# The volume per atom and lattice parameter c of crystals with the wurtzite structure from calculation

For 9 crystals with the wurtzite structure, the volume per atom and lattice parameter c were computed at the PW91 level with SIESTA. The values are given in the table.

| crystal | volume per atom (Å³) | c (Å) |
|---|---|---|
| BN | 6.0 | 4.2324 |
| VN | 10.8 | 5.4866 |
| GaN | 11.9 | 5.2589 |
| WN | 12.0 | 6.4622 |
| GaP | 21.2 | 6.4360 |
| GaAs | 24.0 | 6.6995 |
| SiSn | 28.3 | 7.0761 |
| CdSe | 29.3 | 7.0846 |
| MgTe | 35.0 | 7.5261 |

The calculations placed MgTe at the top of the range in volume per atom, with 35.0 Å³, and BN at the bottom, with 6.0 Å³. The data showed a general tendency for the lattice parameter c to be larger where the volume per atom was larger. The tendency did not hold for GaN compared with VN: with a larger volume per atom (11.9 Å³ against 10.8 Å³), GaN had a smaller lattice parameter c, 5.2589 Å against 5.4866 Å. In the series GaN 11.9 Å³, GaP 21.2 Å³, GaAs 24.0 Å³, where only one element changed down its group, the volume per atom grew with each step. The densities reported here were probably slightly too low, since PW91 usually yields volumes slightly larger than measured.